# Table of densities of states near the Fermi level for crystals that contain sulfur

Below are 7 crystals that contain sulfur with their densities of states near the Fermi level. The values come from calculations with PBE, run in FLEUR MaX-R8.1. Before these calculations, the structures were relaxed with PBEsol. The column for mean atomic mass follows directly from each formula.

```
crystal  structure  mean atomic mass (u)  DOS within 0.2 eV of the Fermi level (states/eV per atom)
Ga2TeS      P4/mmm                    75                                                      0.320
SnSO        P4/nmm                    56                                                      0.437
GaAuSO        P3m1                    79                                                      0.483
TaS2          Pnnm                    82                                                      0.538
Ti2SeS       P-6m2                    52                                                      0.548
IrS2          Pnnm                    85                                                      0.793
MoSnS4       P-4m2                    57                                                      0.807
```

In this table, the mean atomic mass does not follow the density of states near the Fermi level in any clear way. The density of states near the Fermi level of TaS2 is 0.538 states/eV per atom, that of Ti2SeS is 0.548 states/eV per atom. These are almost equal. The mean atomic mass, however, is 82 u for TaS2 and 52 u for Ti2SeS. The density of states near the Fermi level is highest for MoSnS4 (0.807 states/eV per atom) and lowest for Ga2TeS (0.320 states/eV per atom).